This section turns to 6 crystals of space group P6_3mc that contain chlorine, whose density, lattice parameter c, minimum direct gap and maximum zone-centre phonon frequency without LO shift were computed with rev-vdW-DF2 as implemented in VASP 6.6.1 and are listed in the table that follows.

\begin{tabular}{lrrrr}
\hline
crystal & density (g/cm³) & c (Å) & minimum direct gap (eV) & max. phonon at Γ, no LO shift (cm⁻¹) \\
\hline
BiTeCl & 6.24 & 12.56 & 1.16 & 189.8 \\
BiSeCl & 6.02 & 12.20 & 1.25 & 208.1 \\
BiSCl & 5.46 & 11.94 & 1.63 & 265.2 \\
PbCl2 & 5.08 & 10.84 & 3.02 & 187.6 \\
SbTeCl & 5.06 & 12.50 & 0.85 & 213.6 \\
LaTeCl & 5.03 & 10.11 & 2.29 & 186.3 \\
\hline
\end{tabular}

The largest lattice parameter c in the table is found for BiTeCl, namely 12.56 Å, and the smallest for LaTeCl, namely 10.11 Å. On the whole, crystals with a larger minimum direct gap tend to have a smaller lattice parameter c, although the tendency is not without exceptions. An exception can be seen in BiTeCl compared with SbTeCl, since BiTeCl has a larger minimum direct gap (1.16 eV as opposed to 0.85 eV) but a larger lattice parameter c (12.56 Å as opposed to 12.50 Å). A steady rise in the lattice parameter c is found along BiSCl 11.94 Å, BiSeCl 12.20 Å, BiTeCl 12.56 Å, where one element is exchanged for the next one down its group.